This table gives the change in volume per atom and distance to the site's neighbours of 13 point defects in crystals that contain lithium, as obtained from PET-OMat-S+D3(BJ) calculations carried out in UPET 0.3.1.

\begin{tabular}{lrrrr}
\hline
crystal & crystal structure & defect & change in volume (\%) & mean distance to neighbours (Å) \\
\hline
Li2TaNbO6 & R3 & W-doped, cell of 40 atoms & -1.0 & 1.96 \\
NaLiTa2O6 & R3 & W-doped, cell of 40 atoms & 0.0 & 1.99 \\
Li5TaO5 & C2/m & Nb-doped, cell of 66 atoms & 0.1 & 2.00 \\
Li2PNO2 & Cmc2\_1 & 12.5\% C & 1.0 & 1.71 \\
Li2MnN2 & P-3m1 & 12.5\% C & 1.2 & 2.00 \\
Li8HfO6 & R-3 & 8.33\% N & 1.3 & 2.04 \\
NaLiSi2Ge2N6 & Cm & 8.33\% C & 1.4 & 1.86 \\
CsLiTeO4 & I-4 & Ta-doped, cell of 28 atoms & 1.5 & 1.87 \\
LiNbO3 & R-3 & Hf-doped, cell of 40 atoms & 2.1 & 2.09 \\
Li7TaO6 & R3 & Na-doped, cell of 28 atoms & 3.6 & 2.18 \\
LiH2N & P4\_2/ncm & 12.5\% Mn & 4.7 & 2.26 \\
Li2O & Pnma & Se-doped, cell of 48 atoms & 7.2 & 2.30 \\
LiGaS2 & R3m & 25\% Br & 12.5 & 2.73 \\
\hline
\end{tabular}

Looking down the table, one sees that the change in volume per atom mostly follows the distance to the site's neighbours: crystals with a larger distance to the site's neighbours usually have a larger change in volume per atom. Nb-doped Li5TaO5 is an exception to this trend: its distance to the site's neighbours is larger than that of NaLiSi2Ge2N6 with 8.33% C (2.00 Å against 1.86 Å), yet its change in volume per atom is smaller (0.1 % against 1.4 %).

W-doped Li2TaNbO6 and Li2PNO2 with 12.5% C are likewise an exception, since W-doped Li2TaNbO6 has the larger distance to the site's neighbours, 1.96 Å compared with 1.71 Å, but a change in volume per atom that is smaller: −1.0 % compared with 1.0 %. At the two ends of the range in change in volume per atom are LiGaS2 with 25% Br, with 12.5 %, and W-doped Li2TaNbO6, with −1.0 %. For the 9 crystals that contain oxygen, the mean change in volume per atom comes to 1.8 %. The other crystals give a mean of 5.0 %.